Calculations with PET-OMat-S in UPET 0.3.1 gave the Poisson's ratio, transverse speed of sound and longitudinal speed of sound of 11 crystals of space group I4mm. The table shows the results.

```
crystal     Poisson's ratio  transverse speed of sound (km/s)  longitudinal speed of sound (km/s)
Cu2Au2SnSb           0.3670                               1.5                                 3.3
MoSiGe               0.1833                               4.3                                 6.9
BaZn3Ga              0.3118                               1.8                                 3.4
YInAg                0.3350                               1.7                                 3.5
InSnBi               0.4355                               0.8                                 2.5
Li6VBr7Cl            0.2516                               2.0                                 3.4
Fe2Ni2Ru             0.2992                               3.0                                 5.6
SrZn3Ga              0.3152                               1.9                                 3.6
Sr4H4BrCl3           0.2442                               2.5                                 4.2
CaZn3Ga              0.3406                               1.9                                 4.0
Ti2Ta2VN5            0.3033                               3.7                                 6.9
```

InSnBi has the highest Poisson's ratio in the table, 0.4355. MoSiGe has the lowest, 0.1833. The transverse speed of sound and the Poisson's ratio tend to move in opposite directions. A higher transverse speed of sound usually goes with a lower Poisson's ratio. An exception is Ti2Ta2VN5. Its transverse speed of sound of 3.7 km/s is higher than the 2.0 km/s of Li6VBr7Cl. Its Poisson's ratio of 0.3033 is higher than the 0.2516 of Li6VBr7Cl. In the series CaZn3Ga 0.3406, SrZn3Ga 0.3152, BaZn3Ga 0.3118, one element moves down its group. The Poisson's ratio decreases with each step.

Not all of these crystals may be possible to make. The calculations do not settle this, and some exist only on paper.